Calculated net spin moment per atom and volume per atom of crystals that contain magnesium

Take 9 crystals that contain magnesium. Their net spin moment per atom and volume per atom, as listed below, were obtained from PBE calculations in VASP 6.6.1.

| crystal | net moment per atom (μB) | volume per atom (Å³) |
|---|---|---|
| MgFeAs (Pnma) | 0.000 | 15.4 |
| MgGaFe6Ge5 (P-6m2) | 0.000 | 13.6 |
| LaMg2Mn9 (P6_3/mmc) | 0.511 | 15.1 |
| MgZn8CuO10 (C222) | 0.050 | 12.3 |
| CaMg4Co (Cmmm) | 0.077 | 22.1 |
| Mg5Fe2Ge5 (Cmcm) | 0.287 | 18.2 |
| Li2MgCo (P-42m) | 0.000 | 15.4 |
| La2MgCrO6 (R-3) | 0.200 | 12.0 |
| MgCoAu (Amm2) | 0.494 | 15.8 |

The volume per atom of MgFeAs is 15.4 Å³. That of LaMg2Mn9 is 15.1 Å³, nearly the same. But their net spin moment per atom values, 0.000 μB and 0.511 μB, are clearly apart. Does the net spin moment per atom follow the volume per atom? In this table, not in any clear way.